The formation energy, mean nearest-neighbour distance and band gap of crystals that contain magnesium

For this report, the formation energy, mean nearest-neighbour distance and band gap of 12 crystals that contain magnesium were calculated with PBEsol using VASP, and the results are collected in the following table. The band gaps from PBEsol are usually smaller than the measured band gaps.

| crystal | formation energy (eV/atom) | mean nearest-neighbour distance (Å) | band gap (eV) |
|---|---|---|---|
| MgIn2 (Cmmm) | −0.043 | 3.022 | 0.000 |
| Mg5Ag (R32) | −0.063 | 3.042 | 0.000 |
| MgZn2 (cubic Laves) | −0.139 | 2.713 | 0.000 |
| Na2Mg5Sn3 (I4/mmm) | −0.196 | 2.990 | 0.000 |
| Mg4Cr4P4BrCl3 (Imm2) | −0.343 | 2.410 | 0.000 |
| Mg3SiS (Imma) | −0.458 | 2.539 | 0.000 |
| MgPb3Se4 (Pm-3m) | −0.643 | 2.994 | 0.000 |
| MgPb3Se2S2 (Cm) | −0.716 | 2.787 | 0.496 |
| Mg3Zn2Se2S3 (Cm) | −1.084 | 2.388 | 2.208 |
| Mg2Cd3O5 (R3m) | −1.647 | 2.059 | 0.297 |
| Mg3CuO4 (Cm) | −2.188 | 2.014 | 0.000 |
| Sr4MgZr3O10 (I-4m2) | −2.959 | 2.296 | 0.000 |

At −0.043 eV/atom, the formation energy of MgIn2 is the highest in the table, whereas Sr4MgZr3O10 has the lowest formation energy, with −2.959 eV/atom. There is a tendency in the table for a higher formation energy to go together with a larger mean nearest-neighbour distance, even if not every crystal fits it.

When MgZn2 and MgPb3Se4 are compared, the tendency is reversed: MgZn2 has the higher formation energy, −0.139 eV/atom against −0.643 eV/atom, yet its mean nearest-neighbour distance is smaller, 2.713 Å against 2.994 Å. Taking only the 3 crystals that contain oxygen, the mean formation energy is −2.265 eV/atom, while for the remaining crystals it is −0.409 eV/atom.